### Density, volume per atom and lattice parameter c for a set of crystals of the WC type

The table below lists the density, volume per atom and lattice parameter c of 11 crystals of the WC type. I calculated all values with CHGNet 0.3.0 in the chgnet package.

```
crystal	density (g/cm³)	volume per atom (Å³)	c (Å)
TaN	14.83	10.9	2.92
CuRh	10.42	13.3	4.25
NiPd	10.25	13.4	4.20
CoPd	10.22	13.4	4.25
InHg	9.56	27.4	4.87
CoCu	8.92	11.4	4.18
NbN	7.99	11.1	2.89
InCd	7.45	25.3	5.48
MoP	7.22	14.6	3.21
NbP	6.36	16.2	3.31
VN	6.26	8.6	2.63
```

On the whole, lattice parameter c rises with volume per atom in this table, though not in every case. Not every pair fits. The lattice parameter c of NbP is smaller than that of CuRh (3.31 Å against 4.25 Å), although the volume per atom of NbP is larger (16.2 Å³ against 13.3 Å³). I expected a steady trend along VN 8.6 Å³, NbN 11.1 Å³, TaN 10.9 Å³, a series in which just one element moves down a group, but the volume per atom changes direction.